Crystals that contain thallium: density and volume per atom

The 15 crystals that contain thallium in the table below were treated with rev-vdW-DF2 in VASP 6.6.1, and their calculated density and volume per atom are listed.

```
crystal             density (g/cm³)  volume per atom (Å³)
Tl3AsSeS2 (Cm)                 7.13                  27.7
TlCl (Cmcm)                    6.60                  30.2
TlAuI4 (P2_1/c)                6.32                  39.8
Ga4Tl4Se7S (Pm)                6.35                  27.5
MgTl2C2 (P-3m1)                8.94                  17.0
Al2InTlBr8 (P-1)               4.72                  29.7
TlAuH4 (Cmmm)                  8.47                  13.3
Tl2O (R-3m)                   10.08                  23.3
TlI (zinc blende)              4.59                  59.9
NbTlTe2Se2 (P-6m2)             7.64                  25.7
GaTlTeSe (Cm)                  7.05                  28.3
LuTlSe2 (R-3m)                 8.06                  27.7
Tl2PbC2 (P-3m1)               10.98                  19.4
TlF (P4/nmm)                   8.62                  21.5
Ga2Tl2TeSe3 (P3m1)             6.46                  29.3
```

Crystals with a larger volume per atom generally have a lower density. This tendency is not without exceptions. Tl2O has a larger volume per atom than TlAuH4 (23.3 Å³ against 13.3 Å³), yet its density is higher (10.08 g/cm³ against 8.47 g/cm³). The higher density of Tl2O compared with TlAuH4, despite its larger volume per atom, is explained by its mean atomic mass: 141.6 u as opposed to 67.6 u. Of the crystals considered, TlI has the largest volume per atom, at 59.9 Å³, whereas TlAuH4, at 13.3 Å³, has the smallest.